The table below lists the density, density of states near the Fermi level and lattice parameter a of 9 crystals of space group I-4m2 that contain nitrogen, calculated with r2SCAN in the unnamed code. No calculation is needed for the mean atomic mass, which is determined by the formula.

| crystal | density (g/cm³) | DOS within 0.2 eV of the Fermi level (states/eV per atom) | mean atomic mass (u) | a (Å) |
|---|---|---|---|---|
| Zr4CN2 | 6.758 | 0.60 | 57.8 | 4.614 |
| Hf4CN2 | 13.194 | 0.54 | 107.7 | 4.548 |
| ZrHf2NbN4 | 10.773 | 0.37 | 74.6 | 4.515 |
| ZrHfNb2N4 | 9.419 | 0.43 | 63.9 | 4.488 |
| Hf2NbMoN4 | 11.323 | 0.52 | 75.2 | 4.466 |
| Hf2TiNbN4 | 10.523 | 0.41 | 69.2 | 4.440 |
| TiSiN | 4.419 | 0.71 | 30.0 | 4.419 |
| Ti4CN2 | 4.992 | 0.66 | 33.1 | 4.236 |
| VRuN | 8.479 | 0.79 | 55.3 | 4.026 |

On the whole, the mean atomic mass runs against the density of states near the Fermi level, with a higher density of states near the Fermi level usually accompanied by a lower mean atomic mass. Compared with Hf2TiNbN4, Hf4CN2 has the higher density of states near the Fermi level (0.54 states/eV per atom against 0.41 states/eV per atom), but its mean atomic mass, 107.7 u, is higher than the 69.2 u of Hf2TiNbN4. Among these crystals, the highest density of states near the Fermi level belongs to VRuN, at 0.79 states/eV per atom, and the lowest to ZrHf2NbN4, at 0.37 states/eV per atom. Taking only the 5 crystals that contain hafnium, the mean density of states near the Fermi level comes to 0.45 states/eV per atom. The remaining crystals give 0.69 states/eV per atom. For Ti4CN2 0.66 states/eV per atom, Zr4CN2 0.60 states/eV per atom, Hf4CN2 0.54 states/eV per atom, which differ only in one element taken down a group, the density of states near the Fermi level drops at each step.